All values in the table below are results of calculations with PET-OMAD-S in UPET. They give the surface energy and mean nearest-neighbour distance of 9 films with (11-20) faces that contain phosphorus.

| crystal | crystal structure | film | surface energy (J/m²) | mean nearest-neighbour distance (Å) |
|---|---|---|---|---|
| AlGa3AsP3(11-20) | R3m | 5.8 Å | 0.870 | 2.35 |
| GaTlAsP(11-20) | P3m1 | 8.2 Å | 0.369 | 2.44 |
| TaP(11-20) | WC type | 9.9 Å | 2.603 | 2.49 |
| MoP(11-20) | WC type | 11.2 Å | 2.533 | 2.41 |
| GaBP2(11-20) | P3m1 | 3.5 Å | 0.622 | 1.96 |
| In3AsP2(11-20) | P3m1 | 4.3 Å | 0.538 | 2.52 |
| BaCuP(11-20) | P6_3/mmc | 8.5 Å | 0.724 | 2.54 |
| GaP(11-20) | wurtzite | 5.7 Å | 0.830 | 2.32 |
| ZnGeAsP(11-20) | R3m | 3.9 Å | 0.610 | 2.29 |

Within this table, the mean nearest-neighbour distance and the surface energy show no clear relation. A mean surface energy of 0.597 J/m² is found for the 4 crystals that contain arsenic, and one of 1.462 J/m² for the rest. The surface energy ranges from 0.369 J/m² for GaTlAsP(11-20) to 2.603 J/m² for TaP(11-20).